### Minimum direct gaps of crystals that contain oxygen

This table covers 8 crystals that contain oxygen. Its columns give the minimum direct gaps, computed with mBJ using VASP. Before these calculations, the crystal structures had been relaxed. The method for that was PBEsol. The mean atomic mass is given by the composition. The calculations do not produce it.

```json
[
  {"crystal": "Mg4CdO5 (Immm)", "mean atomic mass (u)": 29.0, "minimum direct gap (eV)": 4.7},
  {"crystal": "ZrHfO4 (R-3m)", "mean atomic mass (u)": 55.6, "minimum direct gap (eV)": 5.0},
  {"crystal": "Bi2SeO2 (I4/mmm)", "mean atomic mass (u)": 105.8, "minimum direct gap (eV)": 2.0},
  {"crystal": "HfO2 (fluorite)", "mean atomic mass (u)": 70.2, "minimum direct gap (eV)": 5.8},
  {"crystal": "NaLaTi2O6 (P4/mmm)", "mean atomic mass (u)": 35.4, "minimum direct gap (eV)": 3.3},
  {"crystal": "HfSnO4 (I4_1/a)", "mean atomic mass (u)": 60.2, "minimum direct gap (eV)": 4.7},
  {"crystal": "HfGeO4 (P2_12_12)", "mean atomic mass (u)": 52.5, "minimum direct gap (eV)": 4.8},
  {"crystal": "Li3La2YO6 (C2/m)", "mean atomic mass (u)": 40.3, "minimum direct gap (eV)": 5.5}
]
```

Sorting by mean atomic mass does not sort the minimum direct gap. The two look unrelated in this set of crystals. HfO2 has the largest minimum direct gap here, 5.8 eV. Bi2SeO2 has the smallest, 2.0 eV.